## Results for point defects in crystals that contain zinc: maximum gap near the Fermi level, substitution energy, change in volume per atom and distance to the site's neighbours

Calculations with AM05, carried out in SIESTA, provided the maximum gap near the Fermi level, substitution energy, change in volume per atom and distance to the site's neighbours of the 6 point defects in crystals that contain zinc given in the table.

```
crystal	crystal structure	defect	max. gap near the Fermi level (eV)	substitution energy (eV)	change in volume (%)	mean distance to neighbours (Å)
ZnCd2Te3	P3m1	In-doped, cell of 24 atoms	0.41	0.392	3.271	2.956
ZnCd5Se6	R3	In-doped, cell of 24 atoms	0.51	0.810	1.555	2.764
ZnO	zinc blende	Pd-doped, cell of 32 atoms	0.40	4.353	1.430	2.146
ZnBeO2	I-42d	Al-doped, cell of 32 atoms	2.86	-0.795	0.848	1.840
MgZn2CdO4	Pmm2	In-doped, −3% biaxial strain in the (100) plane, cell of 32 atoms	0.75	-0.368	0.598	2.089
SrZn2P2	P-3m1	Cu-doped, cell of 30 atoms	0.76	0.724	-0.902	2.422
```

In general, a higher substitution energy is accompanied by a smaller maximum gap near the Fermi level. One deviation from the trend is found when In-doped ZnCd5Se6 is compared with In-doped ZnCd2Te3: with a higher substitution energy (0.810 eV against 0.392 eV), In-doped ZnCd5Se6 nevertheless has a maximum gap near the Fermi level that is larger (0.51 eV against 0.41 eV). Of the crystals listed, Pd-doped ZnO has the highest substitution energy (4.353 eV) and Al-doped ZnBeO2 the lowest substitution energy (-0.795 eV). Neutral defects were assumed throughout. The energies correspond to atoms being exchanged with the pure elements.